**Crystals that contain bromine: mean nearest-neighbour distance and maximum zone-centre phonon frequency without LO shift**

The table lists mean nearest-neighbour distance and maximum zone-centre phonon frequency without LO shift for 9 crystals that contain bromine. All values were calculated with PBEsol in VASP.

| crystal | mean nearest-neighbour distance (Å) | max. phonon at Γ, no LO shift (cm⁻¹) |
|---|---|---|
| Cu4BrN (P-43m) | 1.8732 | 695 |
| Ti2SnBrN3 (P4/mmm) | 2.2076 | 522 |
| CsVBr3 (P6_3/mmc) | 2.8270 | 291 |
| K2Ca2BrCl5 (Cmmm) | 2.8038 | 280 |
| CsRbPb2Br6 (P4/mmm) | 3.1706 | 165 |
| NaBr (zinc blende) | 2.8241 | 160 |
| K2BrCl (C2/m) | 3.1709 | 150 |
| Ag3IBr2 (P-6m2) | 2.8786 | 141 |
| RbBr (rock salt) | 3.4238 | 86 |

Of all entries, RbBr shows the largest mean nearest-neighbour distance (3.4238 Å) and Cu4BrN the smallest (1.8732 Å). The table shows a tendency: a higher maximum zone-centre phonon frequency without LO shift goes mostly with a smaller mean nearest-neighbour distance. CsVBr3 and K2Ca2BrCl5 go against this. CsVBr3 has the higher maximum zone-centre phonon frequency without LO shift (291 cm⁻¹ against 280 cm⁻¹), yet its mean nearest-neighbour distance is larger: 2.8270 Å against 2.8038 Å.